# Crystals of space group C2: band gaps

This table holds calculated band gaps for 10 crystals of space group C2. The method was PBEsol+D3(BJ), run in GPAW. The geometries come from an earlier relaxation with r2SCAN. One column is different: the mean atomic mass is taken from the formula, not from the calculations. With PBEsol+D3(BJ), calculated band gaps tend to fall below measured values.

| crystal | mean atomic mass (u) | band gap (eV) |
|---|---|---|
| ZnIn4CdSe8 | 90.6 | 0.902 |
| AlIn3Sb2P2 | 84.6 | 0.000 |
| Tl3Cu5O4 | 82.9 | 0.836 |
| ZnGa4CdSe8 | 77.7 | 1.376 |
| Sn2SeS3 | 68.8 | 1.649 |
| ZnAl4CdSe8 | 65.5 | 2.050 |
| AlGa2In2P5 | 55.1 | 1.265 |
| Mg3ZnSe2S2 | 45.0 | 2.462 |
| GeSnO4 | 42.6 | 2.615 |
| Li4GeCO6 | 17.4 | 4.234 |

The largest band gap belongs to Li4GeCO6, with 4.234 eV. The smallest band gap belongs to AlIn3Sb2P2, with 0.000 eV. Compare the band gap with the mean atomic mass. In most cases the crystal whose band gap is larger has the lower mean atomic mass. Sn2SeS3 is an exception. Its band gap is larger than that of AlGa2In2P5 (1.649 eV against 1.265 eV). Yet its mean atomic mass is higher: 68.8 u against 55.1 u. Down one group of the periodic table the band gap falls step by step: ZnAl4CdSe8 2.050 eV, ZnGa4CdSe8 1.376 eV, ZnIn4CdSe8 0.902 eV.